The values of effective hole mass and band gap shown here for 9 crystals that contain phosphorus come from PBEsol calculations carried out in VASP.

```
crystal      structure  hole mass (mₑ)  band gap (eV)
NaSrIn3P4        P-43m           0.171           0.34
Ba3Na3BiP2         P-6           0.204           0.45
AlGa3InBP6          P1           0.254           1.08
Al8SbAs4PN2       Fmm2           0.261           0.45
Al3Ga2AsP4        Imm2           0.266           1.38
AlGa4InP6           Cm           0.280           1.24
Cd3Cu2P10          R3m           0.312           0.85
Ge2PN3            P2_1           0.525           0.68
Cs3P2BrCl8        C2/m           0.910           1.89
```

A larger band gap tends to go with a larger effective hole mass, although not in every case. This does not hold for Al3Ga2AsP4 and Ge2PN3. The band gap of Al3Ga2AsP4 is larger (1.38 eV against 0.68 eV), but its effective hole mass of 0.266 mₑ is smaller than the 0.525 mₑ of Ge2PN3. The effective hole mass ranges from 0.171 mₑ for NaSrIn3P4 up to 0.910 mₑ for Cs3P2BrCl8.